Calculated basal-plane Drude plasma energy, mean nearest-neighbour distance and basal-plane product of resistivity and mean free path of crystals that contain nitrogen

We calculated the basal-plane Drude plasma energy, mean nearest-neighbour distance and basal-plane product of resistivity and mean free path of 15 crystals that contain nitrogen with r2SCAN, using the unnamed plane-wave code. The values are collected below. Unlike the other columns, the mean atomic mass needs no calculation and follows from the formula.

```
crystal,basal-plane Drude plasma energy (eV),mean atomic mass (u),mean nearest-neighbour distance (Å),basal-plane product of resistivity and mean free path (×10⁻¹⁶ Ω m²)
In2AsN (R3m),2.077,79.64,2.2968,49.8
TaN (wurtzite),1.935,97.48,1.9615,46.9
AlInSbN (R3m),3.136,69.39,2.1559,33.1
Hf3N2 (R-3m),3.246,112.70,2.2681,23.3
ZrN (NiAs type),3.971,52.62,2.2944,21.7
Zr2AlN (R-3m),4.144,55.86,2.4482,17.4
VMoN (I4_1md),3.294,53.63,2.0305,17.3
HfTi2C2N (I4mm),4.934,52.04,2.1243,13.1
TaMo2CN2 (P3m1),4.364,68.81,2.1817,11.9
Ti2NbC2N (I4mm),6.253,37.78,2.1276,8.5
ZrHfTiN3 (P3m1),6.920,59.93,2.2053,7.8
NbMoN (P3m1),6.440,67.62,2.1313,7.2
Zr2NbN3 (P-3m1),8.231,52.90,2.2545,6.6
ZrHfTiN3 (I4mm),7.856,59.93,2.1851,6.5
NbMo2CN2 (I4mm),6.013,54.14,2.0866,6.4
```

The basal-plane Drude plasma energy mostly runs against the basal-plane product of resistivity and mean free path. A crystal whose basal-plane product of resistivity and mean free path is larger usually has a lower basal-plane Drude plasma energy. Compare ZrHfTiN3 (P3m1) and NbMo2CN2: the basal-plane product of resistivity and mean free path of ZrHfTiN3 (P3m1) is larger (7.8 ×10⁻¹⁶ Ω m² against 6.4 ×10⁻¹⁶ Ω m²), while its basal-plane Drude plasma energy of 6.920 eV is higher than the 6.013 eV of NbMo2CN2.